Table of lattice parameter c and volume per atom for crystals of space group Immm that contain platinum

The table lists the lattice parameter c and volume per atom of 7 crystals of space group Immm that contain platinum, calculated with PET-MAD-S 1.6 in UPET 0.3.1.

| crystal | c (Å) | volume per atom (Å³) |
|---|---|---|
| Ti2Pt | 7.942 | 16.59 |
| PtRu2 | 8.131 | 14.04 |
| Pt2Mo | 8.324 | 15.14 |
| VPt2 | 8.396 | 14.42 |
| Rb2PtS2 | 9.872 | 26.46 |
| Ag2PtH2 | 10.333 | 11.90 |
| Y3Ga9Pt2 | 12.254 | 18.17 |

The values showed no evident connection between volume per atom and lattice parameter c.